## Crystals of space group P4/nmm compared by minimum direct gaps

Using GPAW 26.7.0, the minimum direct gaps of 11 crystals of space group P4/nmm were calculated with PBE0@PBE. The results are set out in the table below. Before these calculations, the structures were relaxed with PBE. The column for mean atomic mass is included for comparison. It is fixed by the formula rather than obtained from the calculations.

```
crystal  mean atomic mass (u)  minimum direct gap (eV)
CsNaSe                   78.3                      3.7
CsNaTe                   94.5                      3.5
SrAgOF                   57.6                      2.3
BaClF                    63.9                      7.7
CaAgOF                   45.7                      2.2
NaMgSb                   56.4                      2.4
BaBrCl                   84.2                      6.4
CaClF                    31.5                      8.2
CsNaS                    62.7                      4.2
YClO                     46.8                      7.5
LaClO                    63.5                      7.1
```

- The minimum direct gap ranges from 2.2 eV for CaAgOF to 8.2 eV for CaClF.
- There is no obvious connection here between minimum direct gap and mean atomic mass.
- The 5 crystals that contain chlorine have a mean minimum direct gap of 7.4 eV, the others one of 3.0 eV.
- Along CsNaS 4.2 eV, CsNaSe 3.7 eV, CsNaTe 3.5 eV, where one element moves down its group while the rest stay the same, the minimum direct gap decreases step by step.